## Computed minimum direct gaps for a set of crystals that contain magnesium

For 18 crystals that contain magnesium, the minimum direct gaps listed here were calculated with LDA (VWN), using FLEUR MaX-R8.1. Structural relaxation preceded these calculations and was done with PBEsol. Only the mean atomic mass was not calculated, since it follows directly from the formula.

```
crystal	mean atomic mass (u)	minimum direct gap (eV)
MgCdSe2 (R-3m)	74	0.648
MgZn2Se3 (P3m1)	65	1.321
Mg3PbSe2S2 (Cmmm)	63	1.995
MgCdSeS (Pmm2)	62	1.463
MgBr2 (rutile)	61	2.931
MgZn2SeS2 (P3m1)	50	1.621
Mg2SeS (P-4m2)	40	2.611
Mg4SiPbO8 (F-43m)	33	1.741
MgCl2 (rutile)	32	4.374
KMgP (P4/nmm)	31	1.651
MgZnO2 (Pmc2_1)	30	2.070
Ca3MgO4 (P4/mmm)	26	3.674
Mg3ZnO4 (P4/mmm)	25	3.533
Mg3ZnO4 (Cmmm)	25	3.397
MgF2 (rutile)	21	6.765
MgSiN2 (P3m1)	20	1.663
MgH2 (rutile)	9	4.279
MgH2 (Pbcn)	9	3.405
```

A larger minimum direct gap is, for the most part, accompanied by a lower mean atomic mass. One exception is MgCl2: its minimum direct gap is larger than that of MgSiN2 (4.374 eV against 1.663 eV), yet its mean atomic mass, 32 u, is higher than that of MgSiN2, 20 u. With 6.765 eV, MgF2 has the largest minimum direct gap in the table, and MgCdSe2 has the smallest, at 0.648 eV. Down the series MgF2 6.765 eV, MgCl2 4.374 eV, MgBr2 2.931 eV, the minimum direct gap falls at each step. Averaged over the 6 crystals that contain selenium, the minimum direct gap comes to 1.610 eV, while the others average 3.290 eV.